Computed maximum gap near the Fermi level and defect formation energy, point defects in crystals that contain lithium

For 7 point defects in crystals that contain lithium, maximum gap near the Fermi level and defect formation energy were calculated with PBEsol, using GPAW. The results are collected below.

| crystal | crystal structure | defect | max. gap near the Fermi level (eV) | defect formation energy (eV) |
|---|---|---|---|---|
| Li3Sb | Fm-3m | H interstitial, cell of 33 atoms | 0.25 | 1.128 |
| Li6BiSb | R-3m | Li vacancy (next to 1 Bi, 10 Li and 3 Sb), −0.5% biaxial strain in the (0001) plane, cell of 31 atoms | 0.54 | 1.039 |
| LiGaTe2 | P-4m2 | Te interstitial, cell of 33 atoms | 0.56 | 1.059 |
| Li3Ag3BrCl5 | P3m1 | Ag interstitial, cell of 37 atoms | 0.95 | 1.948 |
| Li5TiP3 | C2/c | Li-on-Ti antisite, cell of 36 atoms | 1.11 | 3.452 |
| NaLiAg2Cl4 | Pmm2 | Ag interstitial, cell of 33 atoms | 1.32 | 2.204 |
| SrLiTiH6 | F-43m | Sr vacancy, cell of 35 atoms | 1.41 | 0.820 |

No crystal in the table exceeds the maximum gap near the Fermi level of the Sr vacancy in SrLiTiH6, 1.41 eV, and none falls below that of the H interstitial in Li3Sb, 0.25 eV. No consistent trend connects the defect formation energies to the maximum gaps near the Fermi level in this set.

The energies refer to neutral defects and to atoms taken from or returned to the pure elements.